**Minimum direct gaps in crystals that contain sulfur**

For 9 crystals that contain sulfur, the table gives the minimum direct gaps as calculated with LDA in Quantum ESPRESSO. Before these calculations, we relax the crystal structures with PBE. The formula gives the mean atomic mass directly, independent of the calculations.

```
crystal,structure,minimum direct gap (eV),mean atomic mass (u)
InSbTeS2,Imm2,0.2,85.66
Cd2SeS,R3m,0.3,83.96
Zn5TeSe2S2,I-4m2,0.8,67.66
AgGaS2,I-42d,0.6,60.43
MgZnCdS3,P3m1,1.4,49.71
LiLaSO,P4/nmm,3.0,48.48
ZrSO,P2_13,3.0,46.43
K8SeS3,Pm-3m,2.0,40.66
Mg2SeS,R3m,2.4,39.91
```

Where the minimum direct gap is larger, the mean atomic mass tends to be lower. The tendency fails for LiLaSO against K8SeS3: the minimum direct gap of LiLaSO is larger (3.0 eV versus 2.0 eV), and still its mean atomic mass is higher (48.48 u versus 40.66 u).